Using PBE within CP2K, we calculated the effective hole mass and mean nearest-neighbour distance of 10 single layers. The results are collected in the table.

```
crystal     hole mass (mₑ)  mean nearest-neighbour distance (Å)
V2MoO8                6.63                               1.7261
Ga4N3Cl3              2.31                               1.9842
NbReS4                1.87                               2.4127
AlN                   1.50                               1.7991
GaN                   1.22                               1.8612
InBi2SbS6             0.92                               2.7040
PtS2                  0.85                               2.4013
InBi2SbSe6            0.73                               2.8407
InBi2SbTe6            0.56                               3.0565
GeSnSe4               0.39                               2.6416
```

Of all entries, V2MoO8 shows the largest effective hole mass, 6.63 mₑ, whereas the effective hole mass of GeSnSe4, 0.39 mₑ, is the smallest. In general, the mean nearest-neighbour distance is smaller where the effective hole mass is larger, although the relation is not strict. A counterexample is given by Ga4N3Cl3 and AlN. With an effective hole mass of 2.31 mₑ, Ga4N3Cl3 exceeds AlN (1.50 mₑ) in this respect, but its mean nearest-neighbour distance, 1.9842 Å, is larger than the 1.7991 Å found for AlN. Likewise, NbReS4 does not follow the trend when compared with GaN: its effective hole mass is larger (1.87 mₑ against 1.22 mₑ), whereas its mean nearest-neighbour distance, at 2.4127 Å, is larger than the 1.8612 Å of GaN.